# Calculated volume per atom, band gap and formation energy across crystals that contain barium

The table below lists the volume per atom, band gap and formation energy of 6 crystals that contain barium, all calculated with r2SCAN+D4 in VASP.

```
crystal             volume per atom (Å³)  band gap (eV)  formation energy (eV/atom)
BaLaAgTeO6 (F-43m)                  14.5            0.8                      -2.121
BaZnSi (P6_3/mmc)                   26.6            0.0                      -0.455
Ba3MgO4 (Pm-3m)                     19.0            1.1                      -2.503
BaMg3O4 (Pm-3m)                     13.4            0.8                      -2.298
BaLiLaTeO6 (F-43m)                  12.7            4.0                      -2.614
BaNaLaTeO6 (F-43m)                  13.5            3.7                      -2.535
```

A higher formation energy mostly comes with a larger volume per atom in this table, though not in every case. Counterexample: BaLaAgTeO6, formation energy -2.121 eV/atom, volume per atom 14.5 Å³, against Ba3MgO4, formation energy -2.503 eV/atom, volume per atom 19.0 Å³. The formation energy is higher for BaLaAgTeO6, the volume per atom smaller.